### Crystals with the rock-salt structure: lattice parameter a, effective hole mass and electronic permittivity

For 8 crystals with the rock-salt structure we ran r2SCAN calculations in the unnamed plane-wave code. The table shows the resulting lattice parameter a, effective hole mass and electronic permittivity.

| crystal | a (Å) | hole mass (mₑ) | electronic relative permittivity |
|---|---|---|---|
| MgS | 5.2030 | 0.5 | 4.90 |
| KH | 5.6584 | 1.3 | 2.57 |
| CaSe | 5.9344 | 0.4 | 5.08 |
| MgTe | 5.9493 | 0.3 | 7.50 |
| RbH | 6.0047 | 1.0 | 2.64 |
| TlCl | 6.4361 | 0.5 | 4.05 |
| BaSe | 6.6472 | 0.5 | 4.75 |
| RbBr | 6.9258 | 1.5 | 2.41 |

Among these crystals, RbBr has the largest effective hole mass (1.5 mₑ) and MgTe the smallest (0.3 mₑ). If you compare pairs of crystals, the one with the higher electronic permittivity mostly has the smaller effective hole mass.